## Minimum direct gaps of crystals that contain sulfur

Calculated values of minimum direct gaps for 14 crystals that contain sulfur are collected in the table. The calculations used r2SCAN+rVV10 in the unnamed code. The crystal structures were relaxed beforehand with another method, PBEsol. The mean atomic mass is not a result of the calculations but follows directly from the formula.

\begin{tabular}{lrrr}
\hline
crystal & structure & mean atomic mass (u) & minimum direct gap (eV) \\
\hline
MgZnSeS & R3m & 50 & 2.2 \\
FeAsS & P2\_1/c & 54 & 1.1 \\
BaSrZn2S2O2 & Amm2 & 56 & 3.1 \\
Zn5Se2S3 & Cm & 58 & 2.3 \\
CrAg6GeS8 & Pm & 64 & 0.6 \\
Ag6MoGeS8 & Pm & 67 & 1.0 \\
ZnCdSeS & R3m & 72 & 1.2 \\
Ag6WGeS8 & Pm & 73 & 1.3 \\
ZnCd2HgS4 & Cm & 77 & 0.8 \\
Cd3SeS2 & P-3m1 & 80 & 1.0 \\
ZnPbS2 & R-3m & 84 & 1.3 \\
Zn5Cd5Te8S2 & Cm & 99 & 0.7 \\
Pb3SeS2 & P-3m1 & 127 & 0.5 \\
Pb7Te2S5 & C2/m & 133 & 0.5 \\
\hline
\end{tabular}

A mean minimum direct gap of 1.7 eV belongs to the 7 crystals that contain zinc. For the remaining crystals it is 0.9 eV. A tendency is clear: where the minimum direct gap is larger, the mean atomic mass is mostly lower. ZnPbS2 runs against this: its minimum direct gap is larger than that of CrAg6GeS8 (1.3 eV against 0.6 eV), yet its mean atomic mass, 84 u, is higher than the 64 u of CrAg6GeS8.